This table gives calculated values of the band gap, volume per atom and formation energy for 15 crystals of space group R3m that contain oxygen. The calculations used PBE+D3(BJ) and were carried out in VASP 6.6.1.

| crystal | band gap (eV) | volume per atom (Å³) | formation energy (eV/atom) |
|---|---|---|---|
| LiHO | 4.951 | 7.429 | -1.5785 |
| ZnSiO3 | 0.000 | 10.564 | -1.6845 |
| WO2 | 1.054 | 11.567 | -1.9035 |
| ZnGeO3 | 0.000 | 11.872 | -1.3109 |
| Ca3AsPO8 | 4.370 | 12.124 | -2.6453 |
| YAlO3 | 2.001 | 12.585 | -2.7127 |
| LaAlO3 | 1.361 | 13.495 | -2.4613 |
| AlCuSeO | 0.000 | 14.835 | -0.8505 |
| TaVWMoO11 | 1.337 | 14.950 | -2.2294 |
| AlAuSeO | 0.000 | 16.641 | -1.0787 |
| AlAgSeO | 0.000 | 16.675 | -1.0620 |
| Al3GaAg4Se4O4 | 0.000 | 16.784 | -0.9103 |
| AlGa3Ag4Se4O4 | 0.000 | 16.870 | -0.6246 |
| As2Te2O | 0.000 | 21.198 | -0.1096 |
| Y2TeSeO | 0.382 | 22.400 | -2.2386 |

The highest formation energy in the table belongs to As2Te2O, with -0.1096 eV/atom. The lowest formation energy is that of YAlO3, with -2.7127 eV/atom. A larger band gap is, for the most part, accompanied by a lower formation energy.

LiHO and Y2TeSeO do not follow the tendency. The band gap is 4.951 eV for LiHO and 0.382 eV for Y2TeSeO, so larger for LiHO, while the formation energy of LiHO (-1.5785 eV/atom) is higher than that of Y2TeSeO (-2.2386 eV/atom). The series AlCuSeO -0.8505 eV/atom, AlAgSeO -1.0620 eV/atom, AlAuSeO -1.0787 eV/atom, in which one element is exchanged for heavier members of its group, shows a formation energy that decreases at each step.